# Point defects in crystals that contain chlorine: maximum shift of a host atom, defect formation energy and gap between filled and empty levels

With VASP, the maximum shift of a host atom, defect formation energy and gap between filled and empty levels were computed at the rev-vdW-DF2 level for 13 point defects in crystals that contain chlorine, which are collected in the following table.

| crystal | crystal structure | defect | max. shift of a host atom (Å) | defect formation energy (eV) | gap between filled and empty levels (eV) |
|---|---|---|---|---|---|
| CrCl3 | P3_212 | Cl vacancy (site 2 of 3), cell of 23 atoms | 0.17 | 2.744 | 0.36 |
| Mg3ICl5 | P31m | Cl interstitial, cell of 28 atoms | 0.65 | 1.526 | 0.51 |
| CrClO | Pmmn | O interstitial, cell of 25 atoms | 0.98 | 0.364 | 0.68 |
| Zn3CdCl8 | R-3m | Cd-on-Zn antisite, cell of 24 atoms | 0.14 | 0.127 | 3.68 |
| Ag2ReCl6 | R-3 | Re vacancy, cell of 35 atoms | 1.18 | 1.673 | 0.00 |
| ReNCl4 | I4 | N vacancy, cell of 23 atoms | 0.50 | 0.118 | 0.00 |
| BiSCl | Pnma | Ar interstitial, cell of 25 atoms | 0.68 | 1.824 | 1.77 |
| BeCl2 | Ibam | Be interstitial, cell of 31 atoms | 1.56 | 2.652 | 4.00 |
| BiClO | P4/nmm | O vacancy, cell of 23 atoms | 0.27 | 4.071 | 1.61 |
| NiSnCl2O2 | Pmm2 | Cl vacancy (next to 2 Ni), cell of 23 atoms | 0.18 | 2.097 | 0.06 |
| MgCl2 | CdI2 type | Cu interstitial, cell of 28 atoms | 0.12 | 4.048 | 0.00 |
| Tl4CdCl4O | I4/mmm | H interstitial, cell of 31 atoms | 0.60 | 0.703 | 0.00 |
| ScAlCl6 | R3 | Cl vacancy (site 2 of 2), cell of 31 atoms | 0.39 | 4.074 | 0.06 |

When the crystals are ordered by gap between filled and empty levels, the values of the maximum shift of a host atom show no clear trend. Neutral defects are considered, with energies referenced to the pure elements for the atoms exchanged.